## A table of electron affinity, minimum direct gap and ionisation energy for films that contain hafnium

Each row of the table is one of 14 films that contain hafnium. The electron affinity, minimum direct gap and ionisation energy are given for each. The calculations used r2SCAN and were run in VASP. The crystal structures were relaxed beforehand, with PBEsol.

| crystal | crystal structure | film | electron affinity (eV) | minimum direct gap (eV) | ionisation energy (eV) |
|---|---|---|---|---|---|
| HfO2(100) | – | 8 Å, O at the surface | 2.94 | 4.56 | 7.492 |
| Zr4HfO10(101) | I4/m | 8.5 Å | 2.18 | 4.50 | 6.619 |
| SrHfO3(100) | I4/mcm | 11.4 Å | 1.84 | 4.49 | 6.302 |
| Zr3Hf2O10(001) | – | 8 Å, Hf at the surface | 1.83 | 3.80 | 5.574 |
| HfTiO4(100) | C2/m | 12.1 Å | 4.31 | 3.49 | 7.735 |
| Hf2Ti2SeO7(100) | – | 8 Å, Se at the surface | 4.35 | 3.00 | 7.341 |
| Hf2SeO3(001) | – | 10 Å, Se at the surface | 3.96 | 2.57 | 6.531 |
| ZrHfSeO3(010) | – | 10 Å, Se at the surface | 4.54 | 2.52 | 6.767 |
| MgHfTiO5(001) | C2/m | 10.1 Å | 3.72 | 2.41 | 5.913 |
| Hf2Sn3O10(001) | – | 8 Å, Hf at the surface | 3.06 | 2.31 | 5.361 |
| Hf5S2O8(100) | – | 12 Å, S at the surface | 4.94 | 1.94 | 6.816 |
| HfSnS4(100) | P2_1 | 18.6 Å | 5.88 | 0.84 | 6.715 |
| HfPt2TeSe5(010) | Cm | 3.8 Å | 4.99 | 0.63 | 5.617 |
| HfPtSn2Te8(110) | – | 11 Å, Hf at the surface | 4.66 | 0.41 | 5.054 |

In this set, HfSnS4(100) has the largest electron affinity: 5.88 eV. Zr3Hf2O10(001) lies at the other end, with 1.83 eV. A rough rule holds in this set. A larger electron affinity tends to come with a smaller minimum direct gap. Treat it as a tendency only. The trend does not hold for every pair. Compare Hf2Ti2SeO7(100) with Hf2Sn3O10(001). The electron affinity of Hf2Ti2SeO7(100) is 4.35 eV, that of Hf2Sn3O10(001) is 3.06 eV. But the minimum direct gap of Hf2Ti2SeO7(100) is larger, at 3.00 eV against 2.31 eV. Look at the 11 crystals that contain oxygen. On average their electron affinity is 3.42 eV. For all the others it is 5.18 eV.